For 17 point defects in crystals that contain germanium, the distance to the site's neighbours, maximum gap near the Fermi level and substitution energy were calculated with r2SCAN using the unnamed plane-wave code, and the results are given in the table.

| crystal | crystal structure | defect | mean distance to neighbours (Å) | max. gap near the Fermi level (eV) | substitution energy (eV) |
|---|---|---|---|---|---|
| GeTe | R3m | Ag-doped, cell of 32 atoms | 3.07 | 0.6 | 0.0 |
| CdGeP2 | I-42d | Br-doped, cell of 32 atoms | 2.81 | 0.6 | 0.8 |
| Mg2Ge | antifluorite | Li-doped, cell of 48 atoms | 2.78 | 0.5 | 0.0 |
| SiGe | zinc blende | Sb-doped, cell of 54 atoms | 2.61 | 0.8 | 1.1 |
| Si9Ge5 | R3m | Sb-doped, cell of 42 atoms | 2.59 | 0.7 | 1.3 |
| GeSnSeS3 | P1 | As-doped, cell of 36 atoms | 2.52 | 1.1 | 1.4 |
| Si5Ge7 | C2 | As-doped, cell of 36 atoms | 2.48 | 0.8 | 0.7 |
| CuIrGeS4 | Imma | Al-doped, cell of 28 atoms | 2.40 | 0.8 | -1.6 |
| GeNi2O4 | spinel | Bi-doped, cell of 28 atoms | 2.30 | 1.8 | 3.6 |
| ZnGeP2 | I-42d | Cu-doped, cell of 40 atoms | 2.27 | 1.3 | 1.0 |
| GeSe2 | I-42d | S-doped, cell of 48 atoms | 2.24 | 2.0 | -0.1 |
| MgGeN2 | R-3m | O-doped, cell of 28 atoms | 2.17 | 2.9 | -1.1 |
| MgZnGe2O6 | R3 | F-doped, cell of 40 atoms | 2.11 | 3.4 | 1.6 |
| ZnGeN2 | Pna2_1 | Sn-doped, cell of 32 atoms | 2.04 | 2.0 | 1.3 |
| SiGeO4 | Cmmm | B-doped, cell of 48 atoms | 1.97 | 3.9 | 5.8 |
| Ge3C5 | P-43m | B-doped, cell of 64 atoms | 1.74 | 1.4 | 0.0 |
| Mg2GeO4 | spinel | Si-doped, cell of 56 atoms | 1.67 | 4.3 | -3.2 |

The highest substitution energy in the table is found for B-doped SiGeO4 (5.8 eV), and the lowest substitution energy for Si-doped Mg2GeO4 (-3.2 eV). No clear relation between substitution energy and maximum gap near the Fermi level is apparent in this table. For the remaining crystals the mean substitution energy is 0.3 eV, whereas for the 4 crystals that contain silicon it is 2.2 eV. The energies reported are those of neutral defects, for which atoms are exchanged with the pure elements.